Exercise: band gap and surface energy across films with (010) faces that contain phosphorus

Here 13 films with (010) faces that contain phosphorus are compared by their band gap and surface energy, each value calculated with r2SCAN as implemented in VASP 6.6.1.

<table>
<tr><th>crystal</th><th>crystal structure</th><th>film</th><th>band gap (eV)</th><th>surface energy (J/m²)</th></tr>
<tr><td>Nb2AsP(010)</td><td>Imm2</td><td>15.3 Å</td><td>0.00</td><td>2.62</td></tr>
<tr><td>TaNb3As2P2(010)</td><td>Cm</td><td>6.8 Å</td><td>0.00</td><td>2.52</td></tr>
<tr><td>In5Sb2AsP2(010)</td><td>Cm</td><td>6.5 Å</td><td>0.66</td><td>0.57</td></tr>
<tr><td>TaNbP2(010)</td><td>Pmm2</td><td>5.0 Å</td><td>0.00</td><td>2.83</td></tr>
<tr><td>RuPSe(010)</td><td>P2_1/c</td><td>8.9 Å</td><td>0.00</td><td>1.25</td></tr>
<tr><td>SrCaZn4P4(010)</td><td>C2/m</td><td>8.0 Å</td><td>1.62</td><td>0.79</td></tr>
<tr><td>HgP4(010)</td><td>P2_1/c</td><td>15.6 Å</td><td>0.70</td><td>0.74</td></tr>
<tr><td>GaIn2AsP2(010)</td><td>Cc</td><td>6.2 Å</td><td>0.79</td><td>0.72</td></tr>
<tr><td>In4AsP3(010)</td><td>Cm</td><td>10.5 Å</td><td>1.51</td><td>0.60</td></tr>
<tr><td>Ba3P4(010)</td><td>Fdd2</td><td>9.2 Å</td><td>0.81</td><td>0.52</td></tr>
<tr><td>TaAsP(010)</td><td>C2/m</td><td>5.0 Å</td><td>0.00</td><td>1.94</td></tr>
<tr><td>WP2(010)</td><td>C2/m</td><td>7.9 Å</td><td>0.00</td><td>1.89</td></tr>
<tr><td>Al3AsPN(010)</td><td>Imm2</td><td>7.4 Å</td><td>1.11</td><td>0.83</td></tr>
</table>

Surface energy and band gap tend to move in opposite directions here, a higher surface energy mostly coming with a smaller band gap. SrCaZn4P4(010) runs against this trend. Its surface energy is higher than that of In5Sb2AsP2(010) (0.79 J/m² against 0.57 J/m²), yet its band gap is larger (1.62 eV against 0.66 eV). Averaged over the 3 crystals that contain niobium, the band gap comes to 0.00 eV, compared with 0.72 eV for the rest.